The table below lists the band gap, density and effective electron mass of 13 crystals that contain sodium, all calculated with PBEsol in the unnamed code.

```
crystal      structure  band gap (eV)  density (g/cm³)  electron mass (mₑ)
NaLaSn2O6       P4/mmm           1.64            6.238                0.22
NaLiAl2Se4      C222_1           2.52            3.300                0.25
NaInS2           I-42d           1.95            3.202                0.27
NaBi4IO6        P6/mmm           1.94            6.004                0.33
NaLiAl2S4       C222_1           3.42            2.031                0.34
NaAgCl2           Pmmm           1.72            3.985                0.35
Na2BeSnS4          I-4           2.29            2.838                0.35
Na6CdBr8         Fm-3m           3.34            3.573                0.38
Na2SO4            Fddd           5.09            2.657                0.52
Na3LiCu4O4        Imm2           1.37            3.862                0.63
Na2TeO3           Pma2           2.48            3.886                0.97
Na2PbO2     P2_12_12_1           2.20            5.677                0.98
ThNaCuS3          Cmcm           1.82            5.237                1.08
```

The density ranges from 2.031 g/cm³ for NaLiAl2S4 to 6.238 g/cm³ for NaLaSn2O6. Sorting the crystals by density reveals a general tendency for the band gap to be smaller where the density is higher. A counterexample is provided by NaBi4IO6, whose density of 6.004 g/cm³ is higher than the 3.862 g/cm³ of Na3LiCu4O4, while its band gap of 1.94 eV is larger than that of Na3LiCu4O4, which is 1.37 eV. Separating the table into the 5 crystals that contain sulfur and the rest gives mean values of the density of 3.193 g/cm³ and 4.566 g/cm³ respectively.